# A table of mean nearest-neighbour distance and density for crystals of space group Amm2

For 15 crystals of space group Amm2, the mean nearest-neighbour distance and density were computed with SevenNet-0. The program used was SevenNet. The table summarises the results.

```
crystal        mean nearest-neighbour distance (Å)  density (g/cm³)
ScPb2BiO6                                    2.162             8.27
CoCu2Mo                                      2.550             9.30
KScZr2O6                                     2.120             4.12
NaLaSn2O6                                    2.156             6.02
V7WCN5                                       2.020             7.36
KLaZr2O6                                     2.205             5.13
ZrHf3Al12                                    2.824             5.72
KHf2FeO6                                     2.079             6.46
Al3B5C                                       1.836             2.97
NbInSn2O6                                    2.016             5.81
Ga3InP4                                      2.408             4.19
KYZr2O6                                      2.166             4.60
MnCu4HgGe2Te8                                2.623             6.01
ZrWO5                                        1.937             5.64
Ga3InAs4                                     2.517             5.13
```

If we compare mean nearest-neighbour distance and density, no consistent pattern emerges in this set. Among these crystals, the density is highest for CoCu2Mo and lowest for Al3B5C, with values of 9.30 g/cm³ and 2.97 g/cm³ respectively.